## Calculated elastic constant C13, mean nearest-neighbour distance and elastic constant C33 of crystals of three elements

For 8 crystals of three elements, VASP 6.6.1 calculations at the PBE+D3(BJ) level give the elastic constant C13, mean nearest-neighbour distance and elastic constant C33 shown below.

```
crystal,structure,C13 (GPa),mean nearest-neighbour distance (Å),C33 (GPa)
LiPO3,R3m,-10.48,1.5607,18.9
SiPbS4,P-4m2,15.57,2.3418,27.4
Zn2PI,R3m,9.74,2.4030,44.1
Hf2SeS3,P3m1,8.68,2.5571,44.6
ZrHf3Se8,P-3m1,9.15,2.6680,47.2
ZrSnTe,P4/nmm,46.38,2.9796,186.2
Bi4Te3Se3,R-3m,27.28,3.0046,47.0
Sb4Te5Se,R-3m,27.21,3.0114,51.0
```

Mean nearest-neighbour distance ranges from 1.5607 Å for LiPO3 to 3.0114 Å for Sb4Te5Se. Crystals with a larger mean nearest-neighbour distance mostly have a higher elastic constant C33 as well. Bi4Te3Se3 and ZrHf3Se8 break the pattern. The mean nearest-neighbour distance of Bi4Te3Se3 is larger (3.0046 Å against 2.6680 Å), but its elastic constant C33 is lower (47.0 GPa against 47.2 GPa). Mean nearest-neighbour distance barely separates ZrSnTe from Bi4Te3Se3 (2.9796 Å, 3.0046 Å). Elastic constant C33 does: 186.2 GPa against 47.0 GPa.